# Point defects in crystals that contain oxygen: distance to the site's neighbours, change in volume per atom and substitution energy

The table lists the distance to the site's neighbours, change in volume per atom and substitution energy of 8 point defects in crystals that contain oxygen. All values were calculated with SevenNet-l3i5 in SevenNet 0.13.0.

```
crystal    crystal structure                                                               defect  mean distance to neighbours (Å)  change in volume (%)  substitution energy (eV)
AlGaO3                    Cm                                           Ti-doped, cell of 30 atoms                           1.8841                  1.32                     -1.63
Zn4SO3                 P-43m                                            N-doped, cell of 32 atoms                           1.9596                 -0.06                      3.94
LaNbO4                I4_1/a                                           Sn-doped, cell of 24 atoms                           1.9930                  0.18                      5.42
MgZn2O3                 P3m1                                            H-doped, cell of 24 atoms                           2.0647                  0.95                      4.85
Zr2HfTiO8                 P2                                            F-doped, cell of 48 atoms                           2.2614                  0.68                     -0.65
MgO                     R-3m  Cl-doped, −2.4% biaxial strain in the (111) plane, cell of 32 atoms                           2.2799                  3.15                      6.35
YGaO3                 P6_3cm                                           Se-doped, cell of 30 atoms                           2.3124                  4.98                      4.03
LaHO                  P4/nmm                                           As-doped, cell of 24 atoms                           2.8276                  5.68                      5.86
```

There is a tendency for change in volume per atom and distance to the site's neighbours to move in the same direction. Crystals with a larger change in volume per atom mostly show a larger distance to the site's neighbours. The trend does not hold for Ti-doped AlGaO3 and Sn-doped LaNbO4. Ti-doped AlGaO3 has a larger change in volume per atom than Sn-doped LaNbO4 (1.32 % and 0.18 %). Its distance to the site's neighbours of 1.8841 Å is still smaller than the 1.9930 Å of Sn-doped LaNbO4. Of all crystals listed, As-doped LaHO has the largest distance to the site's neighbours (2.8276 Å). Ti-doped AlGaO3 has the smallest distance to the site's neighbours (1.8841 Å).